**Defect formation energy, density of states near the Fermi level, outward shift of the neighbours and maximum shift of a host atom of point defects in crystals that contain tantalum**

Using PBEsol in the unnamed plane-wave code, we calculated the defect formation energy, density of states near the Fermi level, outward shift of the neighbours and maximum shift of a host atom of 12 point defects in crystals that contain tantalum, and the results are listed below.

```
crystal     crystal structure                                                                                    defect  defect formation energy (eV)  DOS within 0.4 eV of the Fermi level (states/eV per atom)  mean outward shift of neighbours (Å)  max. shift of a host atom (Å)
TaCr3Ag2S8               R-3m                                       S vacancy (next to 1 Ag and 3 Cr), cell of 27 atoms                         2.270                                                      0.187                                  -0.4                           1.67
Ta7Nb9                  Pm-3m                                                Ta vacancy (site 3 of 3), cell of 31 atoms                         2.530                                                      1.200                                  -0.2                           0.16
TiTa2Nb2N5             I4/mmm                                                              Ta vacancy, cell of 49 atoms                        -0.066                                                      0.391                                   0.0                           0.14
Zr2Ta5C7                 C2/m                                                 C vacancy (site 1 of 4), cell of 27 atoms                         0.757                                                      0.298                                   0.1                           0.12
TaCo2                    R-3m  Ta-on-Co antisite (site 1 of 2), +1% biaxial strain in the (111) plane, cell of 24 atoms                         1.449                                                      1.307                                   0.0                           0.11
TaCo2Ir                P4/mmm                                                              Ta vacancy, cell of 31 atoms                         4.824                                                      1.087                                  -0.1                           0.11
TaAlCu2                P4/mmm                                                              Al vacancy, cell of 31 atoms                         1.984                                                      0.557                                  -0.1                           0.08
Hf5TaCN5                 P3m1                                                 N vacancy (site 3 of 5), cell of 35 atoms                         3.210                                                      0.291                                   0.1                           0.07
ZrHf2Ta3N6               P3m1                                                Hf vacancy (site 2 of 2), cell of 47 atoms                         1.573                                                      0.252                                   0.0                           0.07
TaWC                     P3m1                                                              Ta vacancy, cell of 26 atoms                         4.572                                                      0.431                                   0.0                           0.06
Ta3Nb5N8                   Pm                                                 N vacancy (site 2 of 4), cell of 31 atoms                         3.059                                                      0.278                                   0.0                           0.04
Ta2AsP                  P-6m2                                                               P vacancy, cell of 35 atoms                         4.903                                                      0.271                                   0.0                           0.03
```

The table spans density of states near the Fermi level values from 0.187 states/eV per atom for the S vacancy in TaCr3Ag2S8 up to 1.307 states/eV per atom for the Ta-on-Co antisite in TaCo2. No clear pattern connects maximum shift of a host atom with density of states near the Fermi level across the table. Splitting the table, the 4 entries that contain nitrogen come out at a mean density of states near the Fermi level of 0.303 states/eV per atom, compared with 0.667 states/eV per atom for the remainder. Defects are treated as neutral, with energies taken relative to the pure elements as the source and sink of atoms.